Calculations with PBEsol in the unnamed code were carried out for 11 crystals of space group Pmm2, and the resulting lattice parameter c and product of resistivity and mean free path are tabulated below.

```
crystal	c (Å)	resistivity × mean free path (×10⁻¹⁶ Ω m²)
WMoSiN	6.143	14.31
HfNbN2	5.188	11.29
In2CuAg	5.514	10.91
TiNbCN	5.120	9.38
TiTaCN	5.125	9.12
CuIrMo2	4.752	8.99
NbWC2	5.137	8.60
TiWC2	5.115	8.54
PtRuW2	4.816	8.33
TaWC2	5.119	8.29
VWC2	4.924	7.52
```

Where the product of resistivity and mean free path is larger, the lattice parameter c is usually larger too. This does not hold for CuIrMo2 and TaWC2. The product of resistivity and mean free path of CuIrMo2 is larger, 8.99 ×10⁻¹⁶ Ω m² against 8.29 ×10⁻¹⁶ Ω m², while its lattice parameter c is smaller, 4.752 Å against 5.119 Å. TiNbCN and NbWC2 also run counter to the tendency, since for TiNbCN a larger product of resistivity and mean free path (9.38 ×10⁻¹⁶ Ω m² vs. 8.60 ×10⁻¹⁶ Ω m² for NbWC2) is accompanied by a smaller lattice parameter c (5.120 Å vs. 5.137 Å for NbWC2). The series VWC2 7.52 ×10⁻¹⁶ Ω m², NbWC2 8.60 ×10⁻¹⁶ Ω m², TaWC2 8.29 ×10⁻¹⁶ Ω m² follows one element down its group, yet the product of resistivity and mean free path does not move in one direction.